Results for point defects in crystals that contain cadmium: maximum gap near the Fermi level and change in volume per atom

We calculated the maximum gap near the Fermi level and change in volume per atom of 7 point defects in crystals that contain cadmium with PBE. The runs were done in GPAW. The table below collects the results.

| crystal | crystal structure | defect | max. gap near the Fermi level (eV) | change in volume (%) |
|---|---|---|---|---|
| Cd2SeS | P3m1 | 25% Sb | 0.2 | 2.3 |
| Zn2Cd2SeS3 | Pm | 25% In | 0.7 | 1.8 |
| CdSe | wurtzite | In-doped, cell of 36 atoms | 0.4 | 1.0 |
| CdSnO3 | R32 | In-doped, cell of 30 atoms | 0.5 | 0.4 |
| MgZnCdS3 | P3m1 | Ga-doped, cell of 36 atoms | 1.3 | −0.1 |
| ZnCdSeS | R3m | 25% P | 0.8 | −0.5 |
| CaCdSeS | Pmm2 | 25% Ga | 1.2 | −0.9 |

Crystals with a larger change in volume per atom tend to have a smaller maximum gap near the Fermi level. The trend is not strict. The trend does not hold for Zn2Cd2SeS3 with 25% In and In-doped CdSe. Zn2Cd2SeS3 with 25% In has a change in volume per atom of 1.8 %, which is larger than the 1.0 % of In-doped CdSe. Its maximum gap near the Fermi level of 0.7 eV is still larger than the 0.4 eV of In-doped CdSe. The maximum gap near the Fermi level spans from 0.2 eV for Cd2SeS with 25% Sb to 1.3 eV for Ga-doped MgZnCdS3.